Calculated effective electron mass and minimum direct gap for crystals of space group Cm

GPAW calculations with r2SCAN+D3(BJ) gave the effective electron mass and minimum direct gap of the 17 crystals of space group Cm set out in the table. The mean atomic mass is not a calculated result. It follows directly from the formula.

| crystal | mean atomic mass (u) | electron mass (mₑ) | minimum direct gap (eV) |
|---|---|---|---|
| BiSbS3 | 85.4 | 0.296 | 1.225 |
| AlB2PN2 | 17.9 | 0.779 | 1.464 |
| AlB3P4 | 22.9 | 0.349 | 1.019 |
| Pt2Sn2SeS7 | 77.6 | 0.524 | 1.607 |
| In4TeSeS2 | 91.2 | 0.160 | 0.990 |
| GaIn5Te3Se3 | 105.3 | 0.112 | 0.765 |
| AlIn7Te8 | 115.7 | 0.331 | 0.922 |
| Bi3SbTe4S2 | 132.3 | 0.142 | 0.549 |
| In4TeSe2S | 97.1 | 0.137 | 0.835 |
| MgSn5O6 | 59.5 | 0.329 | 1.508 |
| Ga2TeSe | 86.5 | 0.220 | 1.455 |
| Ti2Sn3Se5S5 | 67.1 | 1.000 | 0.748 |
| ZnCdBr2Cl2 | 68.1 | 0.329 | 3.980 |
| In4Se3S | 91.0 | 0.132 | 0.918 |
| W3MoTeS7 | 83.3 | 0.590 | 1.641 |
| Mo2TeSe2S | 84.9 | 0.627 | 0.771 |
| ZrSn2Se3S3 | 73.5 | 0.762 | 1.025 |

By and large, the mean atomic mass falls as the effective electron mass rises. Crystals whose effective electron mass is larger tend to have a mean atomic mass that is lower. Compare Mo2TeSe2S and MgSn5O6. Although Mo2TeSe2S has the larger effective electron mass (0.627 mₑ, with 0.329 mₑ for MgSn5O6), its mean atomic mass is higher, at 84.9 u against 59.5 u.

Another pair that goes against the trend is AlIn7Te8 and Ga2TeSe. The effective electron mass of AlIn7Te8 is larger (0.331 mₑ vs 0.220 mₑ), but its mean atomic mass of 115.7 u is higher than the 86.5 u of Ga2TeSe. Effective electron mass runs from 0.112 mₑ for GaIn5Te3Se3 up to 1.000 mₑ for Ti2Sn3Se5S5. Averaged over the 4 crystals that contain tin, the effective electron mass is 0.654 mₑ. For the remainder the average is 0.323 mₑ.